### Table of mean nearest-neighbour distance and surface energy for films that contain tellurium

This table collects calculated mean nearest-neighbour distance and surface energy for 13 films that contain tellurium, obtained with PET-OMat-S in UPET.

| crystal | crystal structure | film | mean nearest-neighbour distance (Å) | surface energy (J/m²) |
|---|---|---|---|---|
| Hg5Te2S3(11-20) | R3m | 8.8 Å | 2.5612 | 0.035 |
| GeTe(001) | Pnma | 8.5 Å | 2.8035 | 0.140 |
| Ge2Sb2Te5(010) | Cm | 9.0 Å | 2.8347 | 0.144 |
| ZnCdTe2(11-20) | R3m | 4.5 Å | 2.6555 | 0.155 |
| Mg2BeCd2Te5(11-20) | R3m | 6.8 Å | 2.6807 | 0.227 |
| Cd5TeSeS3(11-20) | R3m | 6.4 Å | 2.5718 | 0.280 |
| GeSn2Te2Se(11-20) | P3m1 | 6.5 Å | 2.7483 | 0.320 |
| Ge2TeSe(010) | Cm | 6.1 Å | 2.5821 | 0.350 |
| Zn5TeS4(100) | I-4m2 | 5.9 Å | 2.3423 | 0.363 |
| PbTe(11-20) | NiAs type | 6.7 Å | 3.1900 | 0.373 |
| YCuTe2(11-20) | P3m1 | 6.4 Å | 2.6853 | 0.458 |
| FeTeS(100) | Pmn2_1 | 3.6 Å | 2.2235 | 0.583 |
| LaSbTe(100) | P4/nmm | 10.9 Å | 3.1479 | 0.765 |

The table shows no clear relation between the surface energy and the mean nearest-neighbour distance.